Below are the lattice parameter a and elastic constant C12 of 8 crystals of space group P6_3/mmc. They were calculated with VASP, using PBE+D3(BJ).

```
crystal   a (Å)  C12 (GPa)
WO2      2.8306     174.19
MoS2     3.1480      55.50
WS2      3.1537      53.34
WSe2     3.2806      37.20
NbS2     3.3030      66.23
TaSe2    3.4273      54.14
GaTe     4.0751      19.60
InTe     4.3130      16.33
```

As a tendency, the lattice parameter a was smaller for crystals with a higher elastic constant C12. Against this tendency, the lattice parameter a of NbS2 (3.3030 Å) was larger than that of WS2 (3.1537 Å), even though its elastic constant C12 was higher (66.23 GPa against 53.34 GPa).